Table of calculated minimum direct gaps: crystals that contain scandium

This table gives calculated values, not measured ones: the minimum direct gaps of 13 crystals that contain scandium, obtained with PBE in VASP. All calculations use structures relaxed beforehand with r2SCAN. The mean atomic mass column derives from the formula of each crystal, not from the calculations.

\begin{tabular}{lrrr}
\hline
crystal & structure & minimum direct gap (eV) & mean atomic mass (u) \\
\hline
ScAlO3 & R3c & 4.78 & 24.0 \\
YScO3 & R-3c & 3.77 & 36.4 \\
ScAlN2 & Pna2\_1 & 3.04 & 25.0 \\
YScO3 & I4/mcm & 3.01 & 36.4 \\
ScAlN2 & I-42d & 2.71 & 25.0 \\
Sc2TaNbO8 & Immm & 2.28 & 41.0 \\
Sc5BN6 & P3m1 & 1.96 & 26.6 \\
ScGaInN3 & I4mm & 1.10 & 45.3 \\
Lu2Sc2Ga2InN7 & Imm2 & 1.08 & 56.6 \\
Sc2GaN3 & Cmc2\_1 & 1.03 & 33.6 \\
Sr2ScNbO6 & P4/mmm & 0.87 & 40.9 \\
YScInN3 & I4mm & 0.68 & 48.5 \\
Sc2GeTe2Se2 & I-4m2 & 0.50 & 82.2 \\
\hline
\end{tabular}

The minimum direct gap ranges from 0.50 eV for Sc2GeTe2Se2 to 4.78 eV for ScAlO3. Crystals with a larger minimum direct gap mostly have a lower mean atomic mass. The tendency does not hold between Sc2TaNbO8 and Sc2GaN3: the minimum direct gap is 2.28 eV for Sc2TaNbO8 and 1.03 eV for Sc2GaN3, but the mean atomic mass is 41.0 u for Sc2TaNbO8 and 33.6 u for Sc2GaN3, so Sc2TaNbO8 has the higher mean atomic mass. The comparison of YScO3 (R-3c) with ScAlN2 (I-42d) gives another counterexample. Although YScO3 (R-3c) has the larger minimum direct gap of the two (3.77 eV against 2.71 eV), its mean atomic mass is higher than that of ScAlN2 (I-42d), at 36.4 u against 25.0 u.